## Table of volumes per atom for crystals that contain gold

Values of volumes per atom for 17 crystals that contain gold. They were calculated in VASP 6.6.1 with PBE. The column for mean atomic mass is not computed. It is taken from the chemical formula.

```
crystal          structure  volume per atom (Å³)  mean atomic mass (u)
K2Au             CdI2 type                 52.11                    92
MgAuI3    cubic perovskite                 36.42                   120
Ag2Au                Pn-3m                 36.08                   138
Na4Au                Im-3m                 33.74                    58
MgZr2Au2            I4/mmm                 22.79                   120
Au2Ge         antifluorite                 20.03                   156
Be3AuSn              Pm-3m                 18.99                    69
LiAuS2              I4/mcm                 18.38                    67
AlAu                  R-3m                 17.55                   112
Cu2Au         antifluorite                 17.36                   108
AuPd2               P4/nmm                 17.15                   137
Au3Ir                Fm-3m                 17.09                   196
AuPd3           Cu3Au type                 16.03                   129
AuOs3               P4/mmm                 15.64                   192
GaAuC2N2              Immm                 14.50                    53
TmAuB3                R-3c                 14.26                    80
Cu3AuH               Pm-3m                 11.29                    78
```

The largest volume per atom is that of K2Au, at 52.11 Å³. The smallest volume per atom is that of Cu3AuH, at 11.29 Å³. Mean atomic mass says little about volume per atom in this set. No clear pattern shows. Compare Ag2Au with AuPd2. Mean atomic mass: 138 u and 137 u, nearly the same. Volume per atom: 36.08 Å³ and 17.15 Å³, clearly different.